**Crystals of space group Pmm2: calculated maximum zone-centre phonon frequency without LO shift and density**

For 12 crystals of space group Pmm2, the maximum zone-centre phonon frequency without LO shift and density were calculated with PET-OMAD-S using UPET 0.3.1, and the results are given below. Unlike the other columns, the mean atomic mass comes directly from the formula, not from the calculations.

| crystal | max. phonon at Γ, no LO shift (cm⁻¹) | density (g/cm³) | mean atomic mass (u) |
|---|---|---|---|
| HfTi3Si8 | 459.2 | 5.249 | 45.6 |
| HfTi3C2N2 | 700.2 | 7.612 | 46.8 |
| AlGaIn2P4 | 406.9 | 4.114 | 56.3 |
| TaNb5C6 | 608.2 | 8.771 | 59.8 |
| Ga3AlAs4 | 353.6 | 4.883 | 67.0 |
| AlGaIn2As4 | 332.9 | 5.112 | 78.3 |
| AlGaIn2Sb4 | 295.9 | 5.340 | 101.7 |
| TaMoSnC | 650.7 | 9.540 | 101.9 |
| CuAg5Sn2 | 167.4 | 10.018 | 105.0 |
| Al2Cd3Pt3 | 298.5 | 12.454 | 122.1 |
| AgIrRu2 | 251.0 | 14.632 | 125.6 |
| BaPbPI | 261.0 | 4.505 | 125.6 |

The maximum zone-centre phonon frequency without LO shift ranges from 167.4 cm⁻¹ for CuAg5Sn2 to 700.2 cm⁻¹ for HfTi3C2N2. Where the maximum zone-centre phonon frequency without LO shift is higher, the mean atomic mass is usually lower. Against this tendency, TaMoSnC combines a higher maximum zone-centre phonon frequency without LO shift than AlGaIn2P4 (650.7 cm⁻¹ against 406.9 cm⁻¹) with a mean atomic mass that is higher (101.9 u against 56.3 u). Averaged over the 3 crystals that contain carbon, the maximum zone-centre phonon frequency without LO shift is 653.0 cm⁻¹, compared with 314.0 cm⁻¹ for the rest.

The results say nothing about whether all of these crystals can be made, and some of them exist only on paper.